### Computed band gap, effective electron mass and effective hole mass for a set of crystals that contain mercury

The table lists the band gap, effective electron mass and effective hole mass of 10 crystals that contain mercury, all calculated with GLLB-SC in GPAW. The structures used here come from an earlier relaxation with PBE.

| crystal | band gap (eV) | electron mass (mₑ) | hole mass (mₑ) |
|---|---|---|---|
| Zn2CdHgTe4 (Cm) | 0.740 | 0.053 | 0.160 |
| Zn4HgTe5 (Imm2) | 1.042 | 0.066 | 0.171 |
| Mg3Hg3Se5S (Cm) | 1.062 | 0.094 | 0.260 |
| Mg2CdHgTe4 (Cm) | 1.791 | 0.145 | 0.312 |
| Zn2Hg3PbS6 (P3m1) | 1.099 | 0.152 | 0.417 |
| Zn7HgS8 (P3m1) | 2.784 | 0.192 | 0.459 |
| Zn3HgS4 (P3m1) | 1.786 | 0.165 | 0.529 |
| Be3HgS4 (P3m1) | 2.003 | 0.418 | 0.793 |
| HgPbS2 (R3m) | 1.386 | 0.236 | 0.824 |
| HgSe (P3_221) | 2.006 | 0.603 | 2.998 |

As a rule, though not without exceptions, a larger effective electron mass goes with a larger band gap in this table. The tendency does not hold for Be3HgS4 and Zn7HgS8. The effective electron mass of Be3HgS4 is larger (0.418 mₑ against 0.192 mₑ), but its band gap is smaller (2.003 eV against 2.784 eV). The trend also fails for HgPbS2 relative to Mg2CdHgTe4. Although its effective electron mass is larger (0.236 mₑ versus 0.145 mₑ), HgPbS2 has a band gap of 1.386 eV, which is smaller than the 1.791 eV of Mg2CdHgTe4. Of all entries, Zn7HgS8 shows the largest band gap and Zn2CdHgTe4 the smallest band gap.